Comparison of volume per atom and elastic constant C44 across crystals of space group R3m

Listed below are the volume per atom and elastic constant C44 of 13 crystals of space group R3m. None of the values is taken from experiment: each was calculated with PET-MAD-S 1.6, with UPET 0.3.1 used for the runs.

| crystal | volume per atom (Å³) | C44 (GPa) |
|---|---|---|
| AlGaIn2Sb4 | 32.07 | 20.90 |
| Cd5Te2Se2S | 30.52 | 13.41 |
| Ga5Sb4As | 27.69 | 28.65 |
| Al2Ga3Sb3As2 | 26.41 | 31.28 |
| CuAgBr2 | 25.91 | 1.28 |
| AlIn6P7 | 24.93 | 27.73 |
| GaAuAsP | 21.97 | 21.87 |
| CaSnNCl | 21.55 | 6.93 |
| Re3WTe4S4 | 21.53 | 30.66 |
| CdCu4S5 | 18.63 | 14.90 |
| InBPN | 13.83 | 29.58 |
| CoPdSeO | 13.81 | 25.98 |
| SrTa3C6 | 12.42 | 15.81 |

For the crystals listed here, the volume per atom cannot be predicted from the elastic constant C44 in any clear way. The highest elastic constant C44 in the table is found for Al2Ga3Sb3As2, at 31.28 GPa, and the lowest elastic constant C44 for CuAgBr2, at 1.28 GPa. The table may be divided into the 3 crystals that contain arsenic and the others. The mean elastic constant C44 is 27.27 GPa in the first group and 18.72 GPa in the second.